## Density and minimum direct gap of crystals of space group P3m1

Below are PBE values of density and minimum direct gap for 10 crystals of space group P3m1, obtained with Quantum ESPRESSO 7.5.

| crystal | density (g/cm³) | minimum direct gap (eV) |
|---|---|---|
| Zn3CdO4 | 5.8 | 0.20 |
| YGa5N6 | 5.7 | 1.54 |
| ZnCd2Se3 | 5.3 | 0.52 |
| LaAlO3 | 5.2 | 2.50 |
| SrGaGeH | 4.9 | 0.39 |
| Ga4As3P | 4.8 | 0.42 |
| AlGaSbAs | 4.5 | 0.16 |
| AlGaIn2P4 | 4.0 | 0.68 |
| YAl4BN6 | 3.7 | 2.75 |
| AlBPN | 3.0 | 1.31 |

Extremes of density: Zn3CdO4 at 5.8 g/cm³ and AlBPN at 3.0 g/cm³. Minimum direct gap and density show no clear relation in this table. Averaged over the 5 crystals that contain aluminium, the density is 4.1 g/cm³. The remaining crystals average 5.3 g/cm³.